Work function and density of states near the Fermi level of films with (010) faces

For this part of the report we calculated the work function and density of states near the Fermi level of 13 films with (010) faces using vdW-DF-cx in SIESTA 5.4.2, and the results are collected in the table. The structures we used were relaxed beforehand with a different method, PBE.

| crystal | crystal structure | film | work function (eV) | DOS within 0.2 eV of the Fermi level (states/eV per atom) |
|---|---|---|---|---|
| CoNiPt(010) | Imm2 | 3.6 Å | 4.839 | 1.652 |
| PdPtSi2(010) | Pmc2_1 | 12.1 Å | 4.776 | 0.470 |
| PdPtSiGe(010) | Pmc2_1 | 18.5 Å | 4.669 | 0.393 |
| VMo4(010) | Fmmm | 6.7 Å | 4.502 | 1.172 |
| W3MoSi8(010) | Cmmm | 7.9 Å | 4.452 | 0.533 |
| TaW(010) | Cmmm | 9.3 Å | 4.441 | 0.781 |
| In3Ag2Au3Pd4(010) | Imm2 | 18.9 Å | 4.327 | 0.375 |
| Ru2AsP(010) | Pmc2_1 | 6.5 Å | 3.983 | 0.601 |
| Sc2Pt3Si2(010) | Pbam | 8.7 Å | 3.537 | 0.497 |
| WMoC(010) | P2_12_12 | 7.8 Å | 3.481 | 0.668 |
| LaNiC2(010) | Amm2 | 9.1 Å | 3.117 | 0.471 |
| NaY2ScS4(010) | C2/m | 3.9 Å | 2.286 | 0.591 |
| Ba3Al2Si2(010) | Immm | 7.7 Å | 1.948 | 0.594 |

The work function ranges from 1.948 eV for Ba3Al2Si2(010) up to 4.839 eV for CoNiPt(010). In this table we could not see any clear relation between the density of states near the Fermi level and the work function.

PdPtSi2(010) (0.470 states/eV per atom) and LaNiC2(010) (0.471 states/eV per atom) hardly differ in density of states near the Fermi level. Their work functions, however, are 4.776 eV and 3.117 eV. We split the table into the 3 crystals that contain palladium and the others. The mean work function is 4.591 eV for the first group and 3.659 eV for the second.